## Results for crystals of space group Pm-3m that contain nitrogen: formation energy and lattice parameter a

The table below lists the formation energy and lattice parameter a of 12 crystals of space group Pm-3m that contain nitrogen, all calculated with LDA in VASP.

```
crystal	formation energy (eV/atom)	a (Å)
La3LuN4	-1.6228	5.1013
Th3YN4	-1.9386	5.0512
ThY3N4	-2.0490	4.9100
LaLu3N4	-1.9489	4.8251
GaHg3N	0.7365	4.6482
Y3CuN	-0.7836	4.6416
Hf4CN3	-1.9623	4.4925
YAl3N4	-1.2947	4.3235
Ti3InN4	-1.3827	4.3060
ZrTi3N4	-2.1045	4.2894
ZrV3N4	-1.4497	4.2056
ScAl3N4	-1.6487	4.1586
```

If you compare formation energy with lattice parameter a row by row, no consistent trend shows up. Among the crystals in the table, La3LuN4 has the largest lattice parameter a at 5.1013 Å, and ScAl3N4 has the smallest at 4.1586 Å.